Crystals that contain aluminium and their mean nearest-neighbour distance and Poisson's ratio

The following table gives the mean nearest-neighbour distance and Poisson's ratio for 12 crystals that contain aluminium. Every entry is the result of a PBEsol calculation performed with VASP.

| crystal | mean nearest-neighbour distance (Å) | Poisson's ratio |
|---|---|---|
| Al3GaH12 (R-3m) | 1.73 | 0.1470 |
| YSc2AlN4 (P2/m) | 2.21 | 0.2210 |
| Ti4AlSiN2 (P-6m2) | 2.23 | 0.2228 |
| Al2InAsP2 (I-4m2) | 2.42 | 0.2798 |
| AlGaCu2Te4 (I-4) | 2.57 | 0.3027 |
| TiAlIr (I4mm) | 2.62 | 0.3028 |
| Al4Pt (I4/mmm) | 2.73 | 0.3045 |
| TiAl6Ni (C2/m) | 2.62 | 0.3146 |
| AlFe2Mo (Heusler) | 2.50 | 0.3640 |
| Al4RuMo (Cmmm) | 2.62 | 0.3657 |
| Al2Cd (Immm) | 2.88 | 0.3986 |
| AlRu2W (Heusler) | 2.63 | 0.4035 |

I find that Poisson's ratio and mean nearest-neighbour distance tend to rise together: where the Poisson's ratio is higher, the mean nearest-neighbour distance is usually larger as well. I note an exception in AlFe2Mo and TiAlIr. Although AlFe2Mo has a higher Poisson's ratio (0.3640) than TiAlIr (0.3028), its mean nearest-neighbour distance of 2.50 Å is smaller than the 2.62 Å found for TiAlIr.